### Calculated band gaps of crystals that contain antimony

We calculate the band gaps of 8 crystals that contain antimony with mBJ, using VASP, and collect the values in the table below. A relaxation with PBEsol precedes these calculations and supplies the crystal structures. The mean atomic mass in the table follows from the formula and is not a calculated result.

```
crystal      structure  band gap (eV)  mean atomic mass (u)
Al4SbAsP2           Pm           1.18                 45.82
TaSbO5            Pmmm           1.81                 54.67
K3Sb          P6_3/mmc           1.70                 59.76
CaMg2Sb2         P-3m1           1.17                 66.44
Li4CuAuSb2         R3m           0.33                 66.47
In3SbP2         C222_1           1.00                 88.03
GaSb          wurtzite           0.75                 95.74
GeSb2Te2Se2       Imm2           0.00                104.18
```

TaSbO5 has the largest band gap in the table, at 1.81 eV, and GeSb2Te2Se2 the smallest, at 0.00 eV. A larger band gap tends to go with a lower mean atomic mass in this table. TaSbO5 departs from this tendency: its band gap is larger than that of Al4SbAsP2 (1.81 eV against 1.18 eV), yet its mean atomic mass is higher (54.67 u against 45.82 u).